This table contains 8 films with (001) faces. Their band gap, ionisation energy and electron affinity were computed in CP2K 2026.2 with PBE. Prior to these calculations, all structures were relaxed with LDA.

```
crystal        crystal structure    film  band gap (eV)  ionisation energy (eV)  electron affinity (eV)
SiO2(001)               P4_12_12   5.2 Å          3.421                   7.669                   4.248
AgTcO4(001)               I4_1/a   8.3 Å          1.115                   6.858                   5.744
MgTi2O5(001)                Cmcm   9.9 Å          2.291                   6.105                   3.814
TiO2(001)               I4_1/amd  11.8 Å          1.445                   6.081                   4.636
AlGaInN3(001)               P2_1   9.8 Å          1.728                   6.030                   4.302
RuP4(001)                    P-1  11.6 Å          0.250                   5.039                   4.789
PdAs2(001)                  Pa-3   6.0 Å          0.155                   4.675                   4.520
Na4Br2O(001)              I4/mmm   7.3 Å          2.226                   4.263                   2.037
```

Where the band gap is larger, the electron affinity is mostly smaller. This tendency is not followed by SiO2(001) and Na4Br2O(001). Although SiO2(001) has the larger band gap (3.421 eV, compared with 2.226 eV for Na4Br2O(001)), its electron affinity of 4.248 eV is larger than the 2.037 eV of Na4Br2O(001). The 5 crystals that contain oxygen have a mean band gap of 2.100 eV. For the others, the mean is 0.711 eV. The band gap ranges from 0.155 eV for PdAs2(001) to 3.421 eV for SiO2(001).